This table contains volume per atom and density of 11 crystals of space group P-6m2 that contain selenium. The values come from PBE calculations run in the unnamed code. Mean atomic masses are derived from the formulas, not from the calculations.

<table>
<tr><th>crystal</th><th>volume per atom (Å³)</th><th>density (g/cm³)</th><th>mean atomic mass (u)</th></tr>
<tr><td>Be2SeO2</td><td>16.1</td><td>2.66</td><td>25.8</td></tr>
<tr><td>ZnBe4Se</td><td>13.6</td><td>3.67</td><td>30.1</td></tr>
<tr><td>Ca2Se</td><td>33.5</td><td>2.63</td><td>53.0</td></tr>
<tr><td>Zr2SeS2</td><td>23.5</td><td>4.59</td><td>65.1</td></tr>
<tr><td>HfGa2SeS2</td><td>28.0</td><td>4.56</td><td>76.8</td></tr>
<tr><td>LaPSe4</td><td>22.6</td><td>5.94</td><td>81.0</td></tr>
<tr><td>ZrNbSe3</td><td>25.1</td><td>5.56</td><td>84.2</td></tr>
<tr><td>ScSn3Se</td><td>26.6</td><td>6.00</td><td>96.0</td></tr>
<tr><td>HfTeSe5</td><td>25.8</td><td>6.45</td><td>100.1</td></tr>
<tr><td>BaPtPbSe3</td><td>33.8</td><td>6.36</td><td>129.4</td></tr>
<tr><td>Bi2Se3</td><td>34.3</td><td>6.33</td><td>131.0</td></tr>
</table>

Bi2Se3 has the largest volume per atom, at 34.3 Å³. ZnBe4Se has the smallest, at 13.6 Å³. Crystals with a higher mean atomic mass tend to have a larger volume per atom as well. The tendency does not hold for ZrNbSe3 compared with Ca2Se. With mean atomic mass values of 84.2 u and 53.0 u, their volumes per atom are 25.1 Å³ and 33.5 Å³, so the volume per atom of ZrNbSe3 is smaller.